### Table of volume per atom, formation energy and density for crystals that contain copper

Below are 8 crystals that contain copper. The volume per atom, formation energy and density in the table come from rMS-RPBEl calculations run in VASP 6.6.1. The mean atomic mass is not a calculated result. It follows directly from the chemical formula.

| crystal | structure | mean atomic mass (u) | volume per atom (Å³) | formation energy (eV/atom) | density (g/cm³) |
|---|---|---|---|---|---|
| Cu2Ag | cubic Laves | 78.32 | 13.6 | 0.065 | 9.59 |
| Al2Cu | I4/mcm | 39.17 | 14.7 | -0.205 | 4.41 |
| InCu2 | cubic Laves | 80.64 | 14.7 | -0.035 | 9.09 |
| CuAg2 | I4/mcm | 93.10 | 15.8 | 0.114 | 9.79 |
| Zr3Al3Cu2Rh | P-62m | 64.96 | 16.9 | -0.627 | 6.38 |
| Zr3Al3Cu2Pd | P-62m | 65.35 | 17.0 | -0.615 | 6.38 |
| CaCuAs | P-62m | 59.52 | 19.3 | -0.697 | 5.13 |
| CaCuAs | I4_1md | 59.52 | 20.7 | -0.746 | 4.77 |

Of all entries, CaCuAs (I4_1md) has the largest volume per atom (20.7 Å³), while the volume per atom of Cu2Ag is smallest (13.6 Å³). There is a tendency for the volume per atom to be smaller where the formation energy is higher. The trend breaks for CuAg2 and Al2Cu. Although CuAg2 has the higher formation energy of the two (0.114 eV/atom and -0.205 eV/atom), its volume per atom is larger, at 15.8 Å³ against 14.7 Å³.